# Calculated longitudinal speed of sound, effective electron mass and shear modulus of crystals that contain mercury

For 17 crystals that contain mercury, the longitudinal speed of sound, effective electron mass and shear modulus were calculated with r2SCAN using the unnamed plane-wave code, and the results are collected in the following table.

| crystal | structure | longitudinal speed of sound (km/s) | electron mass (mₑ) | shear modulus (GPa) |
|---|---|---|---|---|
| Mg2CdHg3O6 | C2/m | 4.0 | 0.436 | 23.4 |
| MgCdHgSe3 | P3m1 | 3.5 | 0.078 | 15.3 |
| Ca2MgHg3O6 | C2/m | 4.0 | 0.553 | 20.6 |
| Be2CdHgS4 | P3m1 | 4.7 | 0.219 | 28.6 |
| Cd3HgTe2SeS | Cm | 3.3 | 0.064 | 14.1 |
| ZnHgS2 | P6_3mc | 4.0 | 0.105 | 22.4 |
| Mg2ZnCd2HgTe6 | C2 | 3.4 | 0.123 | 15.1 |
| Cd5HgSe3S3 | P3m1 | 3.7 | 0.086 | 15.8 |
| Zn2CdHgS4 | P3m1 | 4.3 | 0.144 | 22.7 |
| Li2HgSiSe4 | I-42m | 3.5 | 0.188 | 16.4 |
| Mg2ZnHg3O6 | C2/m | 4.2 | 0.448 | 26.4 |
| Zn3HgSe4 | Cm | 3.9 | 0.091 | 23.6 |
| Zn2HgTe3 | P6_3mc | 3.3 | 0.067 | 19.8 |
| MgHg4S5 | I-4m2 | 3.5 | 0.064 | 15.7 |
| HgTe | P3_221 | 1.8 | 0.449 | 9.7 |
| HgP4 | P2_1/c | 3.9 | 0.336 | 21.9 |
| BeCdHgSe3 | P3m1 | 3.5 | 0.085 | 17.2 |

The shear modulus ranges from 9.7 GPa for HgTe to 28.6 GPa for Be2CdHgS4. The longitudinal speed of sound and the shear modulus tend to rise together: most crystals with a higher longitudinal speed of sound also have a higher shear modulus. A case that does not fit is that of MgCdHgSe3 and Zn2HgTe3. The longitudinal speed of sound is 3.5 km/s for MgCdHgSe3 and 3.3 km/s for Zn2HgTe3, and the shear modulus is 15.3 GPa and 19.8 GPa, so the crystal with the higher longitudinal speed of sound here has the lower shear modulus. The same kind of departure appears when Ca2MgHg3O6 is compared with Zn3HgSe4. At 4.0 km/s, the longitudinal speed of sound of Ca2MgHg3O6 is higher than that of Zn3HgSe4, which is 3.9 km/s, but the shear modulus of Ca2MgHg3O6, at 20.6 GPa, is lower than the value of 23.6 GPa for Zn3HgSe4. Of the crystals listed, 4 contain tellurium. Their mean shear modulus is 14.7 GPa, while the mean for all others is 20.8 GPa.